Table of minimum direct gap, density and effective electron mass for crystals that contain silicon

Included here are 9 crystals that contain silicon, each with its minimum direct gap, density and effective electron mass. The calculations were carried out in VASP at the PBE level.

```
crystal    structure  minimum direct gap (eV)  density (g/cm³)  electron mass (mₑ)
SiGeSn4N8         Pm                    0.662             5.37               0.158
Zr2TiSiO8      P-4m2                    1.980             5.01               0.448
Hf2SiPbO8      I-4m2                    2.000             7.94               0.591
HfSiGe2O8       C222                    2.880             5.98               0.438
SnSiO4        C222_1                    2.936             3.34               0.581
HfSiSnO6          P2                    3.376             3.81               0.850
Si2SnO6           C2                    3.413             3.36               0.605
HfSiO4        C222_1                    4.683             3.50               0.655
SiCO4           P2_1                    5.822             2.78               1.054
```

As a rule, though not without exception, a larger minimum direct gap is accompanied by a lower density in this set. One counter-example is Hf2SiPbO8, whose minimum direct gap of 2.000 eV is larger than the 0.662 eV of SiGeSn4N8. Even so, its density is higher, at 7.94 g/cm³ compared with 5.37 g/cm³. Likewise, HfSiGe2O8 has a larger minimum direct gap than Zr2TiSiO8 (2.880 eV versus 1.980 eV), whilst its density is higher (5.98 g/cm³ versus 5.01 g/cm³). With PBE, volumes generally come out slightly above measured values, and densities slightly below.